For 9 crystals of space group Fmm2 that contain phosphorus, lattice parameter a and lattice parameter b as calculated with PBE using the unnamed code.

```
crystal      a (Å)   b (Å)
Al2Ga2AsP3   7.871   7.871
Al2Ga2As3P   8.033   8.034
Ga3InAs2P2   8.099   8.122
Al2In2AsP3   8.150   8.180
Al2In2As3P   8.309   8.337
GaIn3As2P2   8.410   8.440
Li3PSe2S2    8.995   9.187
Na3PSe2S2    9.755  10.632
K3PSe2S2    10.197  11.941
```

The largest lattice parameter a belongs to K3PSe2S2 at 10.197 Å, the smallest lattice parameter a to Al2Ga2AsP3 at 7.871 Å. Lattice parameter b and lattice parameter a rank the crystals identically. Crystals that contain sulfur (3 of them) average 9.649 Å in lattice parameter a, against 8.145 Å for the others. In Li3PSe2S2 8.995 Å, Na3PSe2S2 9.755 Å, K3PSe2S2 10.197 Å, one element moves down its group and lattice parameter a rises at each step.